# Calculated maximum zone-centre phonon frequency without LO shift and lattice parameter a of crystals with the half-Heusler structure

The table below lists the maximum zone-centre phonon frequency without LO shift and lattice parameter a of 13 crystals with the half-Heusler structure, calculated with LDA in ABINIT. The column for mean atomic mass is computed from the formula of each crystal and is independent of the method used.

| crystal | max. phonon at Γ, no LO shift (cm⁻¹) | mean atomic mass (u) | a (Å) |
|---|---|---|---|
| LiZnN | 494 | 29 | 4.7841 |
| LiZnAs | 339 | 49 | 5.7944 |
| NbFeAs | 293 | 75 | 5.5925 |
| LiAgS | 282 | 49 | 5.8212 |
| LiAgO | 263 | 44 | 5.2278 |
| ZrCoAs | 263 | 75 | 5.7218 |
| NbFeBi | 253 | 119 | 5.9662 |
| CaAuP | 241 | 89 | 6.2851 |
| LiCdBi | 219 | 109 | 6.7076 |
| CaAuAs | 218 | 104 | 6.4072 |
| MgPdBi | 206 | 113 | 6.3718 |
| CaAuSb | 205 | 120 | 6.6257 |
| MgAgBi | 167 | 114 | 6.5627 |

Crystals with a larger lattice parameter a tend to have a lower maximum zone-centre phonon frequency without LO shift, although the relation is not strict. One departure from the trend concerns LiZnAs and LiAgO. With a lattice parameter a of 5.7944 Å, LiZnAs lies above LiAgO at 5.2278 Å, but its maximum zone-centre phonon frequency without LO shift, 339 cm⁻¹, is higher than that of LiAgO, 263 cm⁻¹. At the two ends of the range in maximum zone-centre phonon frequency without LO shift are MgAgBi, with 167 cm⁻¹, and LiZnN, with 494 cm⁻¹.